## Overview of the calculated density of states near the Fermi level and maximum atomic spin moment of crystals that contain platinum

The table collects the calculated density of states near the Fermi level and maximum atomic spin moment of 13 crystals that contain platinum, obtained with MS2 as implemented in VASP 6.6.1. Prior to these calculations, the structures were relaxed with PBEsol.

| crystal | structure | DOS within 0.2 eV of the Fermi level (states/eV per atom) | max. spin moment of an atom (μB) |
|---|---|---|---|
| CoPtRu2Si4 | Pm | 0.20 | 0.47 |
| Cu2PtRh | P4/mmm | 1.00 | 0.78 |
| AlCoNiPt | Pmmm | 0.57 | 1.59 |
| Co6PdPt | P4/mmm | 0.80 | 1.93 |
| CoPt | R-3m | 1.09 | 1.99 |
| CoNiPtRu | Pmmm | 1.02 | 2.08 |
| Fe6CoPt | P4/mmm | 0.44 | 2.84 |
| Fe5Co4Pt | P4/mmm | 0.55 | 3.00 |
| FeCoNiPt | Pmmm | 0.36 | 3.03 |
| FePt | CsCl type | 0.93 | 3.05 |
| Fe2Co3Pt3 | P4mm | 0.68 | 3.07 |
| FeNiPt2 | P4/mmm | 0.63 | 3.29 |
| MnCoNiPt | Pmmm | 0.80 | 3.42 |

The maximum atomic spin moment is largest for MnCoNiPt (3.42 μB) and smallest for CoPtRu2Si4 (0.47 μB). For the crystals considered here, density of states near the Fermi level and maximum atomic spin moment vary largely independently of each other. For the remaining crystals the mean maximum atomic spin moment is 1.75 μB, whereas for the 6 crystals that contain iron it is 3.05 μB. It should be kept in mind that such calculations do not establish whether each of these crystals can be synthesized. Some are known only as computed structures.